Calculations with r2SCAN in VASP gave the density, band gap and mean nearest-neighbour distance of 10 crystals that contain oxygen, which are listed in the table. The mean atomic mass in the table was not a result of the calculations but followed from the formula.

| crystal | structure | mean atomic mass (u) | density (g/cm³) | band gap (eV) | mean nearest-neighbour distance (Å) |
|---|---|---|---|---|---|
| Ca2ZrPbO6 | Fm-3m | 47.5 | 5.5 | 3.5 | 2.231 |
| SrZrO2 | R3m | 52.7 | 4.6 | 0.5 | 2.144 |
| KZr2BiO6 | Fm-3m | 52.7 | 6.2 | 1.2 | 2.240 |
| Zr2TiPb3O9 | Cmmm | 66.4 | 8.0 | 3.0 | 2.117 |
| KAlRu2O6 | Imm2 | 36.4 | 5.6 | 0.0 | 1.912 |
| Ba2CuHgO4 | P4/mmm | 75.3 | 6.9 | 0.0 | 2.156 |
| Li7Mn4IrO12 | C2 | 27.2 | 5.2 | 0.6 | 1.965 |
| CrW2O9 | P4/mmm | 47.0 | 5.9 | 0.0 | 1.872 |
| CrMoO6 | P4/mbm | 30.5 | 4.2 | 0.0 | 1.839 |
| Al3W2MoO12 | C2/m | 40.9 | 6.8 | 0.0 | 1.895 |

A larger band gap tended to go with a larger mean nearest-neighbour distance in this table. Not every pair followed it. Li7Mn4IrO12 had a larger band gap than Ba2CuHgO4 (0.6 eV against 0.0 eV), but a mean nearest-neighbour distance of 1.965 Å, which was smaller than the 2.156 Å of Ba2CuHgO4. The 4 crystals that contain zirconium had a mean band gap of 2.0 eV, the others one of 0.1 eV.